Let's look at 6 crystals that contain gold. We use FLEUR MaX-R8.1 with revPBE to calculate their density of states near the Fermi level and Fermi velocity, and the table sums them up. Before these calculations, we relax the crystal structures with a different method, PBEsol. The formula alone fixes the mean atomic mass, so that column needs no calculation.

```
crystal               mean atomic mass (u)  DOS within 0.2 eV of the Fermi level (states/eV per atom)  mean Fermi velocity (×10⁵ m/s)
CoAgAu2 (C2/m)                      140.19                                                       0.89                            3.06
LaAu (Cmcm)                         167.94                                                       0.71                            4.30
AuHg3 (Cu3Au type)                  199.69                                                       0.40                           10.01
InAuSi (I4mm)                       113.29                                                       0.42                           10.31
MgAu3 (Cu3Au type)                  153.80                                                       0.32                           10.47
In2Au (antifluorite)                142.20                                                       0.35                           11.36
```

Density of states near the Fermi level and Fermi velocity tend to pull in opposite directions here: a higher density of states near the Fermi level usually comes with a lower Fermi velocity. Take InAuSi and AuHg3. The density of states near the Fermi level of InAuSi is higher, 0.42 states/eV per atom against 0.40 states/eV per atom, but its Fermi velocity, 10.31 ×10⁵ m/s, is higher than that of AuHg3, 10.01 ×10⁵ m/s.